Crystals that contain hafnium: elastic constant C33, Young's modulus and elastic constant C11

This table holds elastic constant C33, Young's modulus and elastic constant C11 for 13 crystals that contain hafnium. The values come from MACE-MPA-0 calculations run in MACE.

| crystal | C33 (GPa) | Young's modulus (GPa) | C11 (GPa) |
|---|---|---|---|
| Hf4AlCdC2 (P-6m2) | 209.61 | 186.5 | 245.16 |
| HfCoNiSi2 (I-4m2) | 273.10 | 222.1 | 265.83 |
| Ba3Zr2HfO9 (P-3m1) | 259.68 | 223.7 | 267.74 |
| ZrHfO4 (I-4m2) | 203.60 | 105.6 | 278.99 |
| Hf5B4C (R-3m) | 296.48 | 251.9 | 305.50 |
| HfWN2 (P-3m1) | 475.73 | 285.3 | 355.90 |
| Li2HfN2 (P-3m1) | 257.15 | 297.3 | 364.55 |
| Hf3Ta3Al2C4 (P3m1) | 288.59 | 293.6 | 378.62 |
| Hf5CO4 (R-3m) | 317.02 | 234.9 | 390.71 |
| Hf2VN3 (P-3m1) | 412.28 | 321.7 | 422.36 |
| ZrHf5C2N4 (P-3m1) | 460.74 | 398.4 | 483.08 |
| Hf3VCN3 (I4mm) | 458.33 | 390.3 | 524.87 |
| ZrHf3CN3 (I4mm) | 537.92 | 423.4 | 577.43 |

There is a tendency for the elastic constant C11 to be higher in crystals whose Young's modulus is higher. An exception appears with HfCoNiSi2 (Young's modulus 222.1 GPa, elastic constant C11 265.83 GPa) and ZrHfO4 (Young's modulus 105.6 GPa, elastic constant C11 278.99 GPa): the crystal with the higher Young's modulus, HfCoNiSi2, has the lower elastic constant C11.